Below are the defect formation energy and maximum shift of a host atom of 11 point defects in crystals that contain oxygen, as calculated using SevenNet-l3i5 in SevenNet.

| crystal | crystal structure | defect | defect formation energy (eV) | max. shift of a host atom (Å) |
|---|---|---|---|---|
| MgZnAl4O8 | F-43m | H interstitial, cell of 29 atoms | 2.7 | 0.034 |
| ScAlIn2O4 | P-3m1 | In-on-Sc antisite, cell of 32 atoms | 5.3 | 0.066 |
| BaSnO3 | cubic perovskite | O vacancy, cell of 39 atoms | 3.7 | 0.076 |
| Ba2HfTiO6 | Amm2 | Ba vacancy, cell of 29 atoms | 8.3 | 0.090 |
| Zr3HfO8 | I-42m | O vacancy (next to 1 Hf and 1 Zr), cell of 23 atoms | 6.0 | 0.131 |
| NaLiTaNbO6 | C2 | Na interstitial, cell of 31 atoms | -0.2 | 0.197 |
| KNaTiO3 | C2/c | Na vacancy, cell of 35 atoms | 3.2 | 0.216 |
| MgZnO2 | P-4m2 | O vacancy, cell of 31 atoms | 5.1 | 0.251 |
| Si2GeO6 | C2 | F interstitial, cell of 37 atoms | 0.0 | 0.487 |
| ScAlGa2O6 | Cm | O vacancy (next to 1 Ga), cell of 29 atoms | 4.8 | 0.617 |
| MgZn2CdO4 | P3m1 | Cd interstitial, cell of 33 atoms | 2.9 | 1.059 |

The largest maximum shift of a host atom belongs to the Cd interstitial in MgZn2CdO4 (1.059 Å) and the smallest to the H interstitial in MgZnAl4O8 (0.034 Å). The defect formation energy and the maximum shift of a host atom do not appear to be related in any consistent way here.

Defect energies are given for neutral defects, with atoms exchanged with the pure elements.